## A table of Fermi velocity and formation energy for crystals that contain phosphorus

The table below collects the Fermi velocity and formation energy of 7 crystals that contain phosphorus, all of them calculated with PBEsol in Quantum ESPRESSO 7.5.

\begin{tabular}{lrr}
\hline
crystal & mean Fermi velocity (×10⁵ m/s) & formation energy (eV/atom) \\
\hline
TaNbP2 (P3m1) & 2.21 & -0.149 \\
CuAsPI (Pmm2) & 7.17 & 0.321 \\
TiP2 (P6/mmm) & 5.10 & -0.205 \\
NbP (zinc blende) & 3.08 & -0.025 \\
GaBiSbP (Pmm2) & 5.27 & 0.101 \\
RuPbAsP (P3m1) & 5.26 & 0.114 \\
MgGeP2 (P3m1) & 2.69 & -0.143 \\
\hline
\end{tabular}

The Fermi velocity broadly follows the formation energy, so that crystals whose formation energy is higher tend to have a Fermi velocity that is higher too. Compare MgGeP2 and TiP2. Although the formation energy of MgGeP2 is higher (−0.143 eV/atom against −0.205 eV/atom), its Fermi velocity (2.69 ×10⁵ m/s) is lower than the 5.10 ×10⁵ m/s of TiP2. Of the crystals listed, CuAsPI has the highest formation energy, 0.321 eV/atom, and TiP2 the lowest, at −0.205 eV/atom.